### Band gaps of crystals that contain strontium

The table below covers 10 crystals that contain strontium. The band gaps in it were calculated with PBE, using VASP. Before these calculations, the crystal structures had already been relaxed with r2SCAN. The mean atomic mass column is just worked out from the formula of each crystal. So the band gaps here, from PBE, are likely smaller than measured ones, as is usual for this method.

| crystal | structure | band gap (eV) | mean atomic mass (u) |
|---|---|---|---|
| Sr2ZrNbO6 | I4/m | 0.0 | 45.5 |
| Sr2InPd2 | C2/c | 0.0 | 100.6 |
| SrNb2PbO6 | P4/mmm | 0.0 | 57.7 |
| BaSr2Sn3O6 | C2 | 0.2 | 63.7 |
| BaSrTi2O6 | P4/mmm | 1.8 | 41.7 |
| BaSr2Ti3O9 | P-3m1 | 1.8 | 40.0 |
| SrTi2PbO6 | P4/mmm | 1.9 | 48.7 |
| Sr2WTeO8 | I-4 | 3.1 | 51.2 |
| Sr2ZrSnO6 | I4/m | 4.2 | 48.1 |
| SrCaHf2O6 | I-42m | 4.2 | 58.1 |

If you try to match band gap against mean atomic mass, nothing systematic comes out here.